# Gap between filled and empty levels, change in volume per atom and substitution energy of point defects in crystals that contain silicon: calculated values

Calculations with r2SCAN in the unnamed code gave the gap between filled and empty levels, change in volume per atom and substitution energy of 14 point defects in crystals that contain silicon, which the table reports.

```
crystal    crystal structure                      defect  gap between filled and empty levels (eV)  change in volume (%)  substitution energy (eV)
ZrSiO4              I4_1/amd  Sb-doped, cell of 36 atoms                                       0.1                   4.2                     8.515
SiC                   P6_3mc  Ga-doped, cell of 32 atoms                                       0.0                   1.2                     2.560
ZnAg2SiS4                 Pc  Cl-doped, cell of 32 atoms                                       0.0                   2.2                     1.697
MgSiN2                Pna2_1   V-doped, cell of 32 atoms                                       0.8                   1.8                     1.575
SiGe4                  I-4m2  Bi-doped, cell of 30 atoms                                       0.0                   3.2                     1.460
Ni2SiO4               spinel  Cu-doped, cell of 28 atoms                                       0.3                   0.3                     1.449
Si9Ge5                   R3m  Sb-doped, cell of 42 atoms                                       0.0                   1.0                     1.278
Si3Ge2                  C2/m  Sb-doped, cell of 40 atoms                                       0.0                   0.9                     1.023
SiGe3                   P2/m  As-doped, cell of 32 atoms                                       0.0                   0.4                     0.541
Si3Ge                  P-4m2   P-doped, cell of 32 atoms                                       0.0                  −0.8                     0.415
SiGe7                 Pmn2_1  Al-doped, cell of 32 atoms                                       0.0                   0.7                     0.133
MoSiSn                P3_212  In-doped, cell of 27 atoms                                       0.0                   0.1                    −0.082
MoSi2                 P6_222  Nb-doped, cell of 27 atoms                                       0.0                   1.0                    −0.153
SiSn                     R3m  Ge-doped, cell of 30 atoms                                       0.6                   0.4                    −0.217
```

Crystals with a larger change in volume per atom tend to have a higher substitution energy. Compared with Cu-doped Ni2SiO4, Nb-doped MoSi2 has a larger change in volume per atom (1.0 % against 0.3 %) but a substitution energy that is lower (−0.153 eV against 1.449 eV). This pair runs against the tendency. Of all entries, Sb-doped ZrSiO4 has the highest substitution energy (8.515 eV) and Ge-doped SiSn the lowest substitution energy (−0.217 eV).

The defects are neutral, and their energies are for atoms exchanged with the pure elements.